Using FLEUR at the PBEsol level, we have calculated the minimum direct gap and effective electron mass of 7 crystals of three elements. The results are collected in the table below. The crystal structures had previously been relaxed with HSE06. The column for mean atomic mass is taken from the formula and is not a result of the calculations.

```
crystal                    mean atomic mass (u)  minimum direct gap (eV)  electron mass (mₑ)
Sr2NF (Fd-3m)                              52.1                    1.401               0.323
LiGaO2 (R-3m)                              27.2                    2.938               0.334
YGaO3 (cubic perovskite)                   41.3                    3.419               0.480
Zn2SeS (P-4m2)                             60.4                    1.417               0.121
KNbO3 (R3m)                                36.0                    3.419               0.810
LaGaO3 (cubic perovskite)                  51.3                    3.564               0.590
SrSnO3 (I4/mcm)                            50.9                    1.863               0.290
```

On the whole, the data show a positive tendency, with a larger minimum direct gap mostly found alongside a larger effective electron mass. Sr2NF and Zn2SeS run counter to this tendency. The effective electron mass of Sr2NF (0.323 mₑ) exceeds that of Zn2SeS (0.121 mₑ), whereas the minimum direct gap of Sr2NF (1.401 eV) is smaller than that of Zn2SeS (1.417 eV). Values of the minimum direct gap range from 1.401 eV for Sr2NF to 3.564 eV for LaGaO3.